Point defects in crystals that contain carbon compared by substitution energy, distance to the site's neighbours and change in volume per atom

Each row of the table is one of 10 point defects in crystals that contain carbon, and the columns give the substitution energy, distance to the site's neighbours and change in volume per atom. These values were obtained by calculation with SevenNet-l3i5 in SevenNet.

| crystal | crystal structure | defect | substitution energy (eV) | mean distance to neighbours (Å) | change in volume (%) |
|---|---|---|---|---|---|
| Ta2CN | Cmc2_1 | B-doped, cell of 32 atoms | 2.4 | 2.2977 | 0.7 |
| Si5GeSnC5 | P3m1 | Al-doped, cell of 48 atoms | 0.3 | 2.0370 | 0.7 |
| NbSiC2 | P3m1 | Zr-doped, cell of 36 atoms | −0.3 | 2.2091 | 0.9 |
| Hf3Ta3BC5 | Cm | O-doped, cell of 36 atoms | −2.0 | 2.3703 | 0.7 |
| Hf3CN2 | C2/c | O-doped, cell of 36 atoms | −1.1 | 2.3550 | 0.2 |
| CdCN2 | R-3m | Al-doped, cell of 32 atoms | −2.5 | 2.0500 | −4.1 |
| TaW2C | R-3m | Al-doped, cell of 28 atoms | 0.1 | 2.9259 | −0.8 |
| HfTi3C2N2 | P4/mmm | Mo-doped, cell of 32 atoms | 2.3 | 2.2090 | 0.0 |
| Hf2HC | R-3m | N-doped, cell of 28 atoms | −1.6 | 2.2635 | 0.1 |
| Ta2NbWC4 | P3m1 | Zr-doped, cell of 32 atoms | −0.5 | 2.3164 | 0.9 |

If you look for a link between change in volume per atom and substitution energy here, you will not find a clear one.

We treat the defects as neutral, and their energies are given for atoms exchanged with the pure elements.